### Worked example on films with (001) faces: band gap, ionisation energy and electron affinity

We calculated the band gap, ionisation energy and electron affinity for 11 films with (001) faces with PBEsol in GPAW 26.7.0. The results are given in the table. The structures used here had first been relaxed with a different method, PBE.

```
crystal       crystal structure                    film  band gap (eV)  ionisation energy (eV)  electron affinity (eV)
GeO2(001)                     –  11 Å, O at the surface           2.10                     7.9                   5.760
TiGe2O6(001)                 C2                   5.9 Å           2.78                     7.8                   5.027
TaNO(001)                P2_1/c                  10.3 Å           1.80                     7.0                   5.181
MgC2(001)                I4/mmm                   8.4 Å           2.77                     6.8                   4.073
BaF2(001)                  Pnma                  16.0 Å           5.94                     6.8                   0.871
TiO2(001)              I4_1/amd                   7.3 Å           1.55                     6.3                   4.769
CsI3(001)                  Pnma                  15.7 Å           1.79                     6.0                   4.216
Si(001)                    C2/m         4.7 Å, H-capped           1.87                     5.1                   3.274
RuP4(001)                   P-1                  11.7 Å           0.20                     5.0                   4.809
Cd2P3Cl(001)               C2/c                   3.8 Å           1.57                     5.0                   3.429
Sn(001)                 diamond        10.0 Å, H-capped           0.40                     4.9                   4.455
```

As a rule, though not without exceptions, the crystals with the larger band gap were also those with the higher ionisation energy. Comparing BaF2(001) with GeO2(001) gave a counterexample. The band gap of BaF2(001), 5.94 eV, was larger than that of GeO2(001), 2.10 eV, whereas its ionisation energy, 6.8 eV, was lower than the 7.9 eV found for GeO2(001). At one end of the range stood GeO2(001), with an ionisation energy of 7.9 eV, the highest ionisation energy in the table. At the other end stood Sn(001), with 4.9 eV. With a band gap of 1.55 eV, TiO2(001) was close to Cd2P3Cl(001) at 1.57 eV. Their ionisation energies, however, were clearly apart, at 6.3 eV and 5.0 eV.